Exercise: comparing formation energy, mean nearest-neighbour distance and band gap across crystals that contain oxygen

We start from a table of 17 crystals that contain oxygen. For each one it gives the formation energy, mean nearest-neighbour distance and band gap, as calculated with PBEsol in SIESTA 5.4.2.

| crystal | formation energy (eV/atom) | mean nearest-neighbour distance (Å) | band gap (eV) |
|---|---|---|---|
| PdO2 (rutile) | -0.40 | 1.97 | 0.000 |
| PdO (P4_2/mmc) | -0.55 | 2.02 | 0.000 |
| Co2Cu3O5 (R-3m) | -0.67 | 2.06 | 0.000 |
| InCuH2O2 (C2) | -0.70 | 1.38 | 0.000 |
| Mg3Cu5O8 (Pm) | -1.31 | 1.95 | 0.000 |
| Zn2CdO3 (R3) | -1.45 | 1.99 | 0.262 |
| LiNiO2 (Fd-3m) | -1.47 | 1.99 | 0.000 |
| Zn2CdWO6 (Imm2) | -1.51 | 1.94 | 1.394 |
| Li3BiO4 (I-42m) | -1.53 | 1.99 | 1.282 |
| Li2CoNiO4 (C2/m) | -1.53 | 1.95 | 0.000 |
| Na2SnO3 (Cmcm) | -1.65 | 2.09 | 1.815 |
| MoO3 (P2_1/c) | -2.03 | 1.77 | 1.723 |
| TaRhO4 (I4_1md) | -2.16 | 1.96 | 0.876 |
| LuAl2GaO6 (R3) | -2.90 | 1.93 | 4.009 |
| LaNbO4 (P-4m2) | -2.94 | 2.16 | 1.298 |
| ScAl3O6 (R3) | -3.25 | 1.89 | 5.159 |
| ZrO2 (rutile) | -3.54 | 2.10 | 3.477 |

- If we order the crystals by band gap, the formation energy mostly falls along the list.
- Check Zn2CdO3 and Li2CoNiO4 for yourself. Zn2CdO3 has the larger band gap (0.262 eV, against 0.000 eV for Li2CoNiO4), yet its formation energy (-1.45 eV/atom) is higher than that of Li2CoNiO4 (-1.53 eV/atom).
- The trend also fails for Zn2CdWO6 and TaRhO4: Zn2CdWO6 has the larger band gap of the two (1.394 eV against 0.876 eV), but its formation energy is higher, -1.51 eV/atom compared with -2.16 eV/atom for TaRhO4.
- Of the crystals in the table, PdO2 has the highest formation energy, -0.40 eV/atom, and ZrO2 the lowest, -3.54 eV/atom.

Calculated band gaps from PBEsol are generally smaller than measured band gaps.